Crystals that contain tin: Debye temperature and elastic constant C11

We calculated the Debye temperature and elastic constant C11 of 14 crystals that contain tin. The method was optB88-vdW, and the program was CP2K.

| crystal | structure | elastic Debye temperature (K) | C11 (GPa) |
|---|---|---|---|
| Cs2SnI6 | Fm-3m | 107.20 | 18 |
| SnPbTeS | P4/mmm | 211.10 | 76 |
| LuPd2Sn | Heusler | 214.10 | 138 |
| GeSn2Te2Se | P-3m1 | 237.83 | 80 |
| HfPdSn | half-Heusler | 274.92 | 179 |
| TiPdSn | half-Heusler | 296.84 | 159 |
| ZrPdSn | half-Heusler | 305.52 | 174 |
| SiSn | zinc blende | 319.81 | 89 |
| SnPbO3 | cubic perovskite | 415.26 | 241 |
| GeSnN2 | R-3m | 451.64 | 254 |
| SnC | zinc blende | 473.88 | 191 |
| BaSnO3 | cubic perovskite | 490.47 | 229 |
| SrSnO3 | cubic perovskite | 530.33 | 266 |
| MgSnO3 | cubic perovskite | 547.46 | 276 |

Crystals with a higher Debye temperature tend to have a higher elastic constant C11. The trend is not strict. The trend does not hold for SiSn and HfPdSn. SiSn has a higher Debye temperature than HfPdSn (319.81 K and 274.92 K). Its elastic constant C11 of 89 GPa is still lower than the 179 GPa of HfPdSn.

Of the crystals listed, 4 contain oxygen. These have a mean Debye temperature of 495.88 K, compared with 289.28 K for the remainder. Of all crystals listed, MgSnO3 has the highest Debye temperature (547.46 K). Cs2SnI6 has the lowest Debye temperature (107.20 K). For TiPdSn 296.84 K, ZrPdSn 305.52 K, HfPdSn 274.92 K, the Debye temperature is not monotonic. The only change along the series is one element descending its group.